**Calculated maximum atomic spin moment and density of states near the Fermi level of point defects in crystals that contain aluminium**

The table below lists the maximum atomic spin moment and density of states near the Fermi level of 10 point defects in crystals that contain aluminium. All values were calculated with LDA in SIESTA. A different method, PBEsol, was used earlier to relax the crystal structures.

```
crystal       crystal structure                               defect  max. spin moment of an atom (μB)  DOS within 0.4 eV of the Fermi level (states/eV per atom)
Al4Co3Ni2Ru3               P2/m                             16.7% Pd                               0.4                                                        1.0
AlCo                       R-3m  Al-on-Co antisite, cell of 32 atoms                               0.5                                                        0.9
TaAlCo2                 Heusler           Sn-doped, cell of 32 atoms                               0.6                                                        0.8
AlFeCo2                  P4/mmm                             12.5% Mo                               2.7                                                        0.7
Ti3AlCu6                   Amm2                             8.33% Co                               0.0                                                        0.7
Al2Co                 CdI2 type                             5.56% Ga                               0.4                                                        0.7
MnAlGe                   P4/nmm                             12.5% Co                               1.8                                                        0.6
Al5CoW2                  P4/mmm           Cd-doped, cell of 32 atoms                               1.2                                                        0.6
Al2CuRu                    Cmme           Co-doped, cell of 32 atoms                               0.9                                                        0.5
Al4Co2NiIr                 Pmmm                             12.5% Cu                               0.0                                                        0.4
```

In this table, the maximum atomic spin moment and the density of states near the Fermi level are not related in any clear way.